### Results for crystals of space group P-3m1 that contain tellurium: density and volume per atom

The following table gives 12 crystals of space group P-3m1 that contain tellurium together with their density and volume per atom, as obtained from PBEsol calculations run in GPAW 26.7.0. The mean atomic mass in the table is not a calculated result. It follows directly from the chemical formula.

| crystal | density (g/cm³) | mean atomic mass (u) | volume per atom (Å³) |
|---|---|---|---|
| Bi4TeSe | 9.127 | 173.7 | 31.6 |
| NbBi2Te3 | 8.817 | 148.9 | 28.1 |
| Bi2AsTe3 | 8.121 | 145.9 | 29.8 |
| Pt3SnTe8 | 9.411 | 143.7 | 25.4 |
| Ba2ZrTiTe6 | 6.207 | 117.9 | 31.6 |
| Sb4TeSe | 6.733 | 115.6 | 28.5 |
| GeSn2Te3 | 6.592 | 115.5 | 29.1 |
| MnCdTe2 | 7.024 | 105.6 | 25.0 |
| ZnFeTe2 | 8.123 | 94.1 | 19.2 |
| CrFeTe2 | 8.161 | 90.8 | 18.5 |
| CaCu2Te2 | 6.096 | 84.5 | 23.0 |
| WMoTeO9 | 5.646 | 45.9 | 13.5 |

Averaged over the 3 crystals that contain bismuth, the volume per atom is 29.8 Å³. For the remaining crystals the average is 23.8 Å³. The mean atomic mass follows the volume per atom fairly well here. In most pairs of crystals, the one with the larger volume per atom also has the higher mean atomic mass. Ba2ZrTiTe6 and NbBi2Te3 are an example that does not fit. Although the volume per atom of Ba2ZrTiTe6 is larger (31.6 Å³, versus 28.1 Å³ for NbBi2Te3), its mean atomic mass is lower (117.9 u, versus 148.9 u).